Here we consider 8 crystals of space group P4/mmm and report their minimum direct gaps, which were calculated at the revPBE level with SIESTA. The structures used here had previously been relaxed with r2SCAN. The column for mean atomic mass is derived from the chemical formula rather than from the calculations.

| crystal | mean atomic mass (u) | minimum direct gap (eV) |
|---|---|---|
| BaSrHf2O6 | 68 | 3.970 |
| RbLaTa2O7 | 63 | 2.492 |
| BaSrTi2O6 | 42 | 2.047 |
| BaHfAl2O6 | 47 | 2.582 |
| LuNbPb2O6 | 78 | 0.629 |
| ScNbPb2O6 | 65 | 1.450 |
| Sr2ZrHfO6 | 54 | 3.765 |
| BaSrZr2O6 | 50 | 3.513 |

Knowing the minimum direct gap of a crystal in this set says little about its mean atomic mass. A consistent rise in minimum direct gap appears down the group in the series BaSrTi2O6 2.047 eV, BaSrZr2O6 3.513 eV, BaSrHf2O6 3.970 eV.